### Worked example: maximum gap near the Fermi level and distance to the site's neighbours of point defects in crystals that contain tungsten

For this exercise we take 11 point defects in crystals that contain tungsten and tabulate their maximum gap near the Fermi level and distance to the site's neighbours, values that were calculated with PBEsol using the unnamed code.

```
crystal     crystal structure                             defect  max. gap near the Fermi level (eV)  mean distance to neighbours (Å)
HfW2O8                  P-3m1         Mo-doped, cell of 33 atoms                                 3.6                           1.7665
Zr2WMoO10                  Cm                              10% N                                 0.4                           1.8210
WO3                   P-42_1m                            4.17% F                                 0.7                           1.9907
WMoO6                    P4cc          F-doped, cell of 32 atoms                                 0.4                           1.9951
BaWO4                  I4_1/a                           12.5% Se                                 3.1                           2.3274
WS2                         –                       25% V, sheet                                 1.5                           2.3455
WSeS                        –  Cl-doped, sheet, cell of 36 atoms                                 1.5                           2.4900
WMoTe4                      –                    6.25% Br, sheet                                 0.9                           2.5833
WMoSe4                      –  Sb-doped, sheet, cell of 36 atoms                                 1.4                           2.7591
Nb2W2MoS10                  –  Sb-doped, sheet, cell of 30 atoms                                 1.4                           2.8484
Ba2CaWO6                 I4/m          K-doped, cell of 30 atoms                                 3.0                           3.0024
```

The distance to the site's neighbours ranges from 1.7665 Å for Mo-doped HfW2O8 up to 3.0024 Å for K-doped Ba2CaWO6. Sorting the crystals by maximum gap near the Fermi level leaves the distance to the site's neighbours scattered, so within this table the two are not clearly related. Averaging the distance to the site's neighbours over the 6 crystals that contain oxygen gives 2.1505 Å, compared with 2.6053 Å for the rest.